The following table contains the lattice parameter a, effective electron mass and minimum direct gap of 8 crystals of space group P-4m2. These values were obtained by calculation with MS2, run in VASP 6.6.1.

```
crystal	a (Å)	electron mass (mₑ)	minimum direct gap (eV)
CdPbS2	4.3428	0.378	1.569
CdPbSe2	4.5062	0.312	1.294
ZnCdTe2	4.4458	0.092	1.167
CdHgS2	4.1825	0.066	0.518
CdZnS2	3.9509	0.167	1.786
InBN2	2.9068	0.160	0.861
ZnCdSe2	4.1297	0.101	1.145
GaInP2	3.9861	0.108	1.462
```

Crystals with a larger minimum direct gap tended to have a larger effective electron mass as well. Compared with InBN2, ZnCdTe2 had a larger minimum direct gap, 1.167 eV against 0.861 eV, and yet a smaller effective electron mass, 0.092 mₑ against 0.160 mₑ, contrary to the tendency. The largest minimum direct gap in the table was that of CdZnS2 (1.786 eV), and the smallest was that of CdHgS2 (0.518 eV).